A table of point defects in crystals that contain copper with their density of states near the Fermi level, maximum shift of a host atom and defect formation energy

Each row is one of 15 point defects in crystals that contain copper. The density of states near the Fermi level, maximum shift of a host atom and defect formation energy come from calculations with r2SCAN. The program was the unnamed code.

\begin{tabular}{lrrrrr}
\hline
crystal & crystal structure & defect & DOS within 0.4 eV of the Fermi level (states/eV per atom) & max. shift of a host atom (Å) & defect formation energy (eV) \\
\hline
CuPd2Sn & Pmmm & Cu vacancy (next to 8 Pd and 4 Sn), cell of 31 atoms & 0.43 & 0.129 & 0.3 \\
TaAlCu & Amm2 & Al vacancy (next to 2 Al, 4 Cu and 6 Ta), cell of 35 atoms & 0.63 & 0.151 & 3.4 \\
Cu2AgSn & P2\_1/m & Ag vacancy, cell of 31 atoms & 0.26 & 0.188 & 0.3 \\
Al8CoCuRu2 & P4/mmm & Cu-on-Al antisite, cell of 24 atoms & 0.32 & 0.135 & 0.7 \\
CuIr & R-3m & B interstitial, cell of 33 atoms & 0.84 & 0.414 & 0.0 \\
SrCu4As2 & R-3m & Sr vacancy, cell of 27 atoms & 0.22 & 0.113 & 2.9 \\
LuCu5 & F-43m & Cu vacancy (6-fold site), cell of 23 atoms & 0.46 & 0.058 & 1.1 \\
Al2CuAg & P2/m & Ag vacancy, cell of 31 atoms & 0.33 & 0.081 & 0.6 \\
ThCu2 & P6/mmm & Ar interstitial, cell of 37 atoms & 0.66 & 1.551 & 5.7 \\
Hf2Cu & I4/mmm & Hf-on-Cu antisite, −0.8\% biaxial strain in the (001) plane, cell of 27 atoms & 0.73 & 0.046 & 3.0 \\
SrCaCu2P2 & P-3m1 & Ca-on-Cu antisite, cell of 24 atoms & 0.30 & 0.307 & 1.7 \\
ScInCu & P6\_3/mmc & Cu vacancy, cell of 35 atoms & 0.65 & 0.197 & 1.0 \\
In3Cu8Sn & R3m & Cu vacancy (site 1 of 4), cell of 35 atoms & 0.23 & 0.057 & 0.8 \\
Cu6SeS5 & P3m1 & S vacancy (site 1 of 5), cell of 35 atoms & 0.38 & 0.552 & 1.7 \\
Mg6CuSb & Amm2 & Cu-on-Sb antisite, cell of 32 atoms & 0.34 & 0.404 & 1.0 \\
\hline
\end{tabular}

These crystals show no clear relation between density of states near the Fermi level and defect formation energy. Take the averages. The 3 crystals that contain tin come to 0.5 eV in defect formation energy, and the rest to 1.9 eV.

The Ar interstitial in ThCu2 and the Cu vacancy in ScInCu have almost the same density of states near the Fermi level: 0.66 states/eV per atom and 0.65 states/eV per atom. Their defect formation energy differs clearly, 5.7 eV against 1.0 eV. Of all the crystals here, the Ar interstitial in ThCu2 has the highest defect formation energy: 5.7 eV. At the other end sits the B interstitial in CuIr, with 0.0 eV.

The defect energies are for neutral defects. Atoms added or removed come from, or go to, the pure elements.